MACE 0.3.16 calculations with MACE-MPA-0 gave the density and mean nearest-neighbour distance of the 9 crystals that contain hafnium in the table. The mean atomic mass is taken from the formula, not computed.

| crystal | density (g/cm³) | mean nearest-neighbour distance (Å) | mean atomic mass (u) |
|---|---|---|---|
| HfTi2SiO8 (Pm) | 5.7 | 1.8999 | 36 |
| HfTiGe2O8 (Immm) | 6.5 | 1.9448 | 42 |
| Hf2TiRuO8 (P2) | 7.6 | 1.9822 | 53 |
| Zr2HfTiO8 (P-42m) | 6.6 | 2.0067 | 45 |
| Hf3TiO8 (P2/m) | 8.1 | 2.0450 | 59 |
| Hf2ZnHgO6 (R-3) | 9.4 | 2.0636 | 72 |
| Ca2HfGeO6 (Fm-3m) | 5.8 | 2.0834 | 43 |
| Hf2NbVN4 (Pmm2) | 10.7 | 2.1990 | 70 |
| BaHfAl6Ni4 (P6/mmm) | 6.1 | 2.5821 | 59 |

Crystals with a higher mean atomic mass tend to have a larger mean nearest-neighbour distance. Not every pair fits. Although the mean atomic mass of Hf2ZnHgO6 is higher than that of BaHfAl6Ni4 (72 u, 59 u), its mean nearest-neighbour distance, 2.0636 Å, is smaller than the 2.5821 Å of BaHfAl6Ni4. The mean nearest-neighbour distance ranges from 1.8999 Å for HfTi2SiO8 to 2.5821 Å for BaHfAl6Ni4.